For 9 crystals of four elements we calculated the density of states near the Fermi level and Fermi velocity with PBEsol, using FLEUR, and the results are collected in the table below. The geometries used here come from earlier relaxations with PBE. The mean atomic mass is not a result of the calculations but follows directly from the formula.

<table>
<tr><th>crystal</th><th>DOS within 0.2 eV of the Fermi level (states/eV per atom)</th><th>mean Fermi velocity (×10⁵ m/s)</th><th>mean atomic mass (u)</th></tr>
<tr><td>NiAgAsBr (R3m)</td><td>0.66</td><td>3.3</td><td>80</td></tr>
<tr><td>TaAlCoCu (P4mm)</td><td>0.65</td><td>3.5</td><td>83</td></tr>
<tr><td>AlCoRuSn (P4mm)</td><td>0.40</td><td>3.9</td><td>76</td></tr>
<tr><td>TaSiSnC (Pmm2)</td><td>0.58</td><td>3.5</td><td>85</td></tr>
<tr><td>TiMoCN (R3m)</td><td>0.40</td><td>5.2</td><td>42</td></tr>
<tr><td>TiTaAlCo (Pmmm)</td><td>1.05</td><td>3.4</td><td>79</td></tr>
<tr><td>TiNbSiGe (Pmmm)</td><td>0.61</td><td>4.6</td><td>60</td></tr>
<tr><td>HfMoCN (R3m)</td><td>0.39</td><td>5.1</td><td>75</td></tr>
<tr><td>TiNbSiC (R3m)</td><td>0.61</td><td>4.1</td><td>45</td></tr>
</table>

- At one end of the range sits TiTaAlCo, whose density of states near the Fermi level is 1.05 states/eV per atom, and at the other end sits HfMoCN, with 0.39 states/eV per atom.
- There is a general tendency for the Fermi velocity to be lower where the density of states near the Fermi level is higher.
- TiNbSiGe and AlCoRuSn go against this tendency: with a density of states near the Fermi level of 0.61 states/eV per atom, TiNbSiGe exceeds AlCoRuSn (0.40 states/eV per atom) in this respect, yet its Fermi velocity, 4.6 ×10⁵ m/s, is higher than that of AlCoRuSn, 3.9 ×10⁵ m/s.
- The mean density of states near the Fermi level is 0.76 states/eV per atom among the 3 crystals that contain tantalum and 0.51 states/eV per atom among those that do not.